### Minimum direct gap and lattice parameter a in a set of crystals with the Heusler structure

The minimum direct gap and lattice parameter a shown for the following 6 crystals with the Heusler structure were obtained by calculation, with PBEsol as the method and VASP as the code.

```
crystal  minimum direct gap (eV)  a (Å)
NbAlFe2                    0.195   5.85
Cs2HgTe                    1.960   8.80
CsK2Bi                     0.462   8.70
Sr2AuAs                    0.751   7.52
CsNa2Sb                    0.796   7.99
NaLi2Bi                    0.541   6.92
```

The lattice parameter a ranges from 5.85 Å for NbAlFe2 to 8.80 Å for Cs2HgTe. Crystals with a larger minimum direct gap tend to have a larger lattice parameter a as well. The trend does not hold for Sr2AuAs and CsK2Bi. Although Sr2AuAs has a larger minimum direct gap (0.751 eV versus 0.462 eV), its lattice parameter a is smaller, at 7.52 Å compared with 8.70 Å.